For 13 crystals of space group Fd-3m, we calculated density and volume per atom with r2SCAN as implemented in the unnamed code, and the results are collected below. The mean atomic mass simply comes from the formula and is not an output of the calculations.

| crystal | mean atomic mass (u) | density (g/cm³) | volume per atom (Å³) |
|---|---|---|---|
| Lu2Hf2O7 | 74 | 9.8 | 12.65 |
| ZrHfH4 | 46 | 8.5 | 8.93 |
| Lu2Zr2O7 | 59 | 7.6 | 12.77 |
| Sn3N4 | 59 | 7.4 | 13.18 |
| Lu2Ti2O7 | 51 | 7.4 | 11.36 |
| Gd2Ti2O7 | 47 | 6.6 | 11.98 |
| In2Si2O7 | 36 | 6.3 | 9.53 |
| Ga3Te4 | 103 | 5.9 | 28.84 |
| Ge3Sb4 | 101 | 5.9 | 28.52 |
| CsTe2O6 | 54 | 5.6 | 15.83 |
| SnO2 | 50 | 2.9 | 28.66 |
| MgAl | 26 | 2.3 | 18.83 |
| TiO2 | 27 | 1.8 | 24.22 |

Looking at the volume per atom, Ga3Te4 sits at the top with 28.84 Å³, while ZrHfH4 is at the bottom with 8.93 Å³. As a rule, crystals with a larger volume per atom here have a lower density, though not every pair follows it. The tendency does not hold for Lu2Zr2O7 compared with In2Si2O7. Although the volume per atom of Lu2Zr2O7 is larger, at 12.77 Å³ against 9.53 Å³, its density of 7.6 g/cm³ is higher than the 6.3 g/cm³ of In2Si2O7. Lu2Zr2O7 is denser than In2Si2O7 even though it has the larger volume per atom. The reason is that its atoms are heavier on average, 59 u against 36 u. Likewise, when we compare Ga3Te4 with MgAl, we see a larger volume per atom for Ga3Te4 (28.84 Å³ vs. 18.83 Å³) together with a higher density (5.9 g/cm³ vs. 2.3 g/cm³). Why is Ga3Te4 denser than MgAl when its volume per atom is larger? Its atoms are heavier on average (103 u against 26 u), and that explains it. If we split the table, the 3 crystals that contain lutetium average 12.26 Å³ in volume per atom, the remaining ones 18.85 Å³. Look at Lu2Ti2O7 11.36 Å³, Lu2Zr2O7 12.77 Å³, Lu2Hf2O7 12.65 Å³: a single element moves down its group, yet the volume per atom follows no steady trend.